Densities of states near the Fermi level for a set of crystals of space group I4/mmm

We calculated the densities of states near the Fermi level of 8 crystals of space group I4/mmm with PBE, using Elk, and collected the results in the table below. We took structures that had already been relaxed with PBEsol. The mean atomic mass needs no calculation of this kind, since the formula fixes it.

```
crystal   mean atomic mass (u)  DOS within 0.2 eV of the Fermi level (states/eV per atom)
YRh2Si2                     70                                                       0.42
YPd2Si2                     72                                                       0.49
BaRu2As2                    98                                                       0.35
YIr2Si2                    106                                                       0.34
Ba2Sb                      132                                                       0.66
Nb2W3                      147                                                       0.52
ZnHg3                      167                                                       0.31
TaW2                       183                                                       0.38
```

Looking at the density of states near the Fermi level, Ba2Sb comes out on top with 0.66 states/eV per atom, and ZnHg3 comes last with 0.31 states/eV per atom. Comparing the mean atomic mass with the density of states near the Fermi level across the table shows no clear pattern.